### Computed density of states near the Fermi level, surface energy, mean nearest-neighbour distance and net spin moment per atom for a set of films that contain nickel

Each row of the table is one of 8 films that contain nickel, with its density of states near the Fermi level, surface energy, mean nearest-neighbour distance and net spin moment per atom as obtained from LDA calculations in Quantum ESPRESSO 7.5.

| crystal | crystal structure | film | DOS within 0.2 eV of the Fermi level (states/eV per atom) | surface energy (J/m²) | mean nearest-neighbour distance (Å) | net moment per atom (μB) |
|---|---|---|---|---|---|---|
| FeNiB2(010) | Amm2 | 8.4 Å | 0.601 | 3.545 | 1.9103 | 0.2 |
| FeNi4(001) | Immm | 6.1 Å | 1.709 | 2.982 | 2.3511 | 1.0 |
| Fe3CoNiPd(010) | Amm2 | 3.6 Å | 1.179 | 2.703 | 2.3694 | 1.9 |
| MnFe2Ni(110) | P4/mmm | 3.4 Å | 1.595 | 3.537 | 2.3884 | 2.2 |
| Ni6Pt(100) | C2/m | 9.9 Å | 1.669 | 2.979 | 2.3997 | 0.6 |
| FeNi3(111) | Cu3Au type | 6.0 Å | 0.990 | 2.605 | 2.4091 | 1.2 |
| NiPd(10-10) | R-3m | 5.3 Å | 1.705 | 2.285 | 2.4508 | 0.6 |
| CoNi2Pd3(100) | C2/m | 19.2 Å | 1.312 | 1.859 | 2.5202 | 0.7 |

The mean nearest-neighbour distance ranges from 1.9103 Å for FeNiB2(010) to 2.5202 Å for CoNi2Pd3(100). As a general tendency, the surface energy and the mean nearest-neighbour distance move in opposite directions: crystals whose surface energy is higher usually have a smaller mean nearest-neighbour distance. FeNi4(001) and MnFe2Ni(110) are one counterexample. The surface energy of MnFe2Ni(110) (3.537 J/m²) is higher than that of FeNi4(001) (2.982 J/m²), but the mean nearest-neighbour distance of MnFe2Ni(110) (2.3884 Å) is larger than that of FeNi4(001) (2.3511 Å). Although FeNiB2(010) and MnFe2Ni(110) are close in surface energy (3.545 J/m² and 3.537 J/m²), their mean nearest-neighbour distance is clearly not the same, at 1.9103 Å for FeNiB2(010) and 2.3884 Å for MnFe2Ni(110).